A comparison of band gaps in crystals of three elements

The table gives calculated values of the band gaps for 17 crystals of three elements. The calculations were done in GPAW with GLLB-SC. A separate method, r2SCAN, was used to relax the crystal structures before these calculations were made. The mean atomic mass in the table is not a result of the calculations. It follows directly from the formula of each crystal.

```
crystal           structure  mean atomic mass (u)  band gap (eV)
TaNbO5               Pmc2_1                  50.6          5.117
CaSnO3                  R-3                  41.4          5.838
MgSnSe3                 R-3                  76.0          1.088
CsCdF3     cubic perovskite                  60.5          6.360
K2PtC2                P-3m1                  59.5          2.451
Al2Ga3Sb5              Imm2                  87.2          1.061
B3P2N                Cmc2_1                  18.1          1.245
BaHI                 P4/nmm                  88.4          5.060
CaCu2O4              I4_1/a                  33.0          1.488
KCaI3                P4/mbm                  92.0          6.802
Sc3GaN4                Cmmm                  32.6          1.990
B3AsP2                 P3m1                  28.2          1.603
Pb8Se5S3               Pmm2                 134.3          0.976
CaZn3O4               I-42m                  37.5          3.456
Si3Ge3N8               Imm2                  29.6          3.990
Zn3MoN4              Pmn2_1                  43.5          3.391
AlB2N3                 Imm2                  15.1          5.405
```

No clear tendency links the band gap to the mean atomic mass in these results. The largest band gap is found for KCaI3 and the smallest for Pb8Se5S3, with values of 6.802 eV and 0.976 eV.